## Crystals that contain silicon: volume per atom, formation energy and density

The table lists the volume per atom, formation energy and density of 7 crystals that contain silicon. The values were calculated with r2SCAN in VASP.

```
crystal              volume per atom (Å³)  formation energy (eV/atom)  density (g/cm³)
Si5C7 (P1)                          9.278                      0.7396             3.35
ZrTiTa4Si12 (P2)                   14.672                     -0.4761             7.54
Si2GeO6 (C2)                       12.942                     -2.6227             3.20
SiPb3O (Pm-3m)                     24.136                     -0.0896             9.16
Co6NiPdSi8 (R3)                    11.007                     -0.4365             7.01
TiCo6Si2Ge4 (P-6m2)                12.209                     -0.2761             7.83
NiPt4W2Si5 (Pm)                    14.679                     -0.4010            12.70
```

The volume per atom and the density tend to rise together. A larger volume per atom usually goes with a higher density. Si2GeO6 goes against this tendency when set beside Co6NiPdSi8. Its volume per atom is larger (12.942 Å³ against 11.007 Å³). Its density is lower (3.20 g/cm³ against 7.01 g/cm³). To obtain the density, divide the mean atomic mass by the volume per atom. For mass in u and volume in Å³, a factor of 1.6605 converts the result to g/cm³. The volume per atom of ZrTiTa4Si12 and NiPt4W2Si5 is nearly the same (14.672 Å³ and 14.679 Å³). Their density values, 7.54 g/cm³ and 12.70 g/cm³, are clearly apart. The volume per atom ranges from 9.278 Å³ for Si5C7 to 24.136 Å³ for SiPb3O.